Films with (010) faces, computed electron affinity and minimum direct gap

The following table contains the electron affinity and minimum direct gap of 9 films with (010) faces. All values are calculated, using HSE06@PBE in GPAW. The structures used here are those obtained from a relaxation with PBEsol.

```json
[
  {"crystal": "KInI2(010)", "crystal structure": "–", "film": "12 Å, K at the surface", "electron affinity (eV)": 1.905, "minimum direct gap (eV)": 1.82},
  {"crystal": "Al5As4P(010)", "crystal structure": "Cm", "film": "8.0 Å", "electron affinity (eV)": 4.004, "minimum direct gap (eV)": 2.10},
  {"crystal": "Li5BrCl4(010)", "crystal structure": "Immm", "film": "5.1 Å", "electron affinity (eV)": 1.158, "minimum direct gap (eV)": 5.96},
  {"crystal": "SrSnS3(010)", "crystal structure": "Pnma", "film": "5.8 Å", "electron affinity (eV)": 4.235, "minimum direct gap (eV)": 2.61},
  {"crystal": "MgCd2Te3(010)", "crystal structure": "Imm2", "film": "13.7 Å", "electron affinity (eV)": 3.602, "minimum direct gap (eV)": 2.35},
  {"crystal": "LiGaS2(010)", "crystal structure": "Pna2_1", "film": "7.9 Å", "electron affinity (eV)": 3.093, "minimum direct gap (eV)": 4.03},
  {"crystal": "Bi2Se3(010)", "crystal structure": "Pnma", "film": "8.2 Å", "electron affinity (eV)": 4.052, "minimum direct gap (eV)": 1.86},
  {"crystal": "SiGe(010)", "crystal structure": "C2/c", "film": "11.8 Å, H-capped", "electron affinity (eV)": 3.257, "minimum direct gap (eV)": 1.56},
  {"crystal": "GaAlN2(010)", "crystal structure": "Cm", "film": "4.7 Å", "electron affinity (eV)": 3.447, "minimum direct gap (eV)": 2.89}
]
```

No clear relation between the minimum direct gap and the electron affinity is apparent in this table. The electron affinity ranges from 1.158 eV for Li5BrCl4(010) to 4.235 eV for SrSnS3(010).